This table holds 9 crystals of two elements. For each one it gives the volume per atom, Fermi velocity and density, as calculated with PBEsol in GPAW 26.7.0.

| crystal | structure | volume per atom (Å³) | mean Fermi velocity (×10⁵ m/s) | density (g/cm³) |
|---|---|---|---|---|
| Cu3Ag | C2/m | 12.86 | 10.2 | 9.6 |
| FeCo | WC type | 9.96 | 2.6 | 9.6 |
| Fe3Ni | Cmmm | 11.03 | 2.8 | 8.5 |
| LaNi2 | P6/mmm | 18.47 | 2.2 | 7.7 |
| SnS2 | fluorite | 21.69 | 4.4 | 4.7 |
| TiAs | zinc blende | 23.03 | 2.8 | 4.4 |
| LiZn | P4/mmm | 14.09 | 10.7 | 4.3 |
| CaGa | Cmcm | 24.99 | 5.3 | 3.6 |
| NaS | rock salt | 21.86 | 2.1 | 2.1 |

No clear pattern connects the Fermi velocity with the density in this table. LiZn has the highest Fermi velocity in the table, 10.7 ×10⁵ m/s. NaS has the lowest, 2.1 ×10⁵ m/s.